## Longitudinal speed of sound, shear modulus, Poisson's ratio and density calculated for crystals of three elements

The table below gives the longitudinal speed of sound, shear modulus, Poisson's ratio and density for 7 crystals of three elements. All values were obtained from MACE-MPA-0 calculations carried out in MACE.

```
crystal                longitudinal speed of sound (km/s)  shear modulus (GPa)  Poisson's ratio  density (g/cm³)
CsBaI3 (Cmcm)                                        2.10                  4.6            0.318            3.932
Rb2PtBr6 (Fm-3m)                                     2.16                  6.3            0.272            4.362
ZnHgSe2 (Pna2_1)                                     3.31                 17.6            0.335            6.509
MgZnSe2 (Cm)                                         4.33                 19.6            0.324            4.029
LuPtBi (half-Heusler)                                3.35                 31.6            0.363           13.130
Ti3VO6 (R3)                                          7.92                 57.4            0.373            4.512
Ga4InN5 (R-3m)                                       6.67                101.8            0.278            7.447
```

For the majority of entries, a crystal whose density is higher than that of another also has a higher shear modulus. This trend is not without exceptions. Rb2PtBr6 has a higher density than MgZnSe2 (4.362 g/cm³ against 4.029 g/cm³), yet its shear modulus is lower (6.3 GPa against 19.6 GPa).